Values of minimum optical phonon frequency, mean nearest-neighbour distance, density and maximum zone-centre phonon frequency without LO shift in a set of crystals of space group Cm

Below are r2SCAN values of minimum optical phonon frequency, mean nearest-neighbour distance, density and maximum zone-centre phonon frequency without LO shift for 11 crystals of space group Cm, all calculated with the unnamed code.

| crystal | min. optical phonon at Γ (cm⁻¹) | mean nearest-neighbour distance (Å) | density (g/cm³) | max. phonon at Γ, no LO shift (cm⁻¹) |
|---|---|---|---|---|
| Ge2Bi2Te4Se | -57.5 | 2.8003 | 6.5 | 172.00 |
| AlGa3Bi2As2 | 37.2 | 2.5337 | 6.2 | 346.85 |
| Zn2CdTe2O | -78.9 | 2.2538 | 6.1 | 474.99 |
| Ge2Sb2Te4Se | -42.4 | 2.7581 | 5.8 | 168.18 |
| ZnCd3HgS5 | 26.7 | 2.4623 | 5.2 | 307.93 |
| AlGa3Sb2As2 | 53.5 | 2.5105 | 5.1 | 354.57 |
| Al2In3SbAs4 | 49.0 | 2.5475 | 5.0 | 348.04 |
| SiGe | 66.2 | 2.3825 | 3.9 | 486.11 |
| Sc3AlBN5 | -193.2 | 1.8693 | 3.8 | 1173.76 |
| AlInBP3 | 99.2 | 2.1547 | 3.6 | 677.68 |
| Si7Ge | 102.1 | 2.3592 | 2.7 | 509.76 |

The highest maximum zone-centre phonon frequency without LO shift in the table belongs to Sc3AlBN5 (1173.76 cm⁻¹), the lowest maximum zone-centre phonon frequency without LO shift to Ge2Sb2Te4Se (168.18 cm⁻¹). A larger mean nearest-neighbour distance mostly goes with a lower maximum zone-centre phonon frequency without LO shift, though not in every case.

The trend does not hold for Al2In3SbAs4 and ZnCd3HgS5, among others: Al2In3SbAs4 has the larger mean nearest-neighbour distance of the two (2.5475 Å against 2.4623 Å) but a higher maximum zone-centre phonon frequency without LO shift (348.04 cm⁻¹ against 307.93 cm⁻¹). A mean maximum zone-centre phonon frequency without LO shift of 271.72 cm⁻¹ holds for the 3 crystals that contain tellurium, compared with 525.59 cm⁻¹ for the remaining ones.

The phonon frequencies in the table include negative values. These stand for imaginary frequencies, which show that the structure is not stable in this form.